The table holds calculated band gap, density and volume per atom of 9 crystals of space group I-4 that contain oxygen. Method: PBE. Program: CP2K. Unlike the other values, the mean atomic mass is fixed by the formula.

| crystal | band gap (eV) | density (g/cm³) | mean atomic mass (u) | volume per atom (Å³) |
|---|---|---|---|---|
| Ba2WTeO8 | 2.8 | 5.6 | 60 | 17.7 |
| ZrTiSn2O8 | 2.1 | 6.0 | 42 | 11.6 |
| GaPO4 | 4.5 | 2.9 | 27 | 15.5 |
| SrZrHfPbO6 | 3.4 | 7.7 | 66 | 14.2 |
| TaOsSb2O8 | 0.0 | 7.7 | 62 | 13.3 |
| CsLiWO4 | 4.7 | 4.2 | 55 | 21.8 |
| TaOsBi2O8 | 0.0 | 9.0 | 76 | 14.1 |
| TaOsAs2O8 | 0.0 | 7.8 | 54 | 11.5 |
| Cr2AgBiO8 | 1.3 | 5.8 | 46 | 13.2 |

Crystals with a higher density mostly have a smaller band gap. SrZrHfPbO6 and Cr2AgBiO8 break the trend. The density is higher for SrZrHfPbO6 (7.7 g/cm³) than for Cr2AgBiO8 (5.8 g/cm³). The band gap is larger for SrZrHfPbO6 (3.4 eV) than for Cr2AgBiO8 (1.3 eV).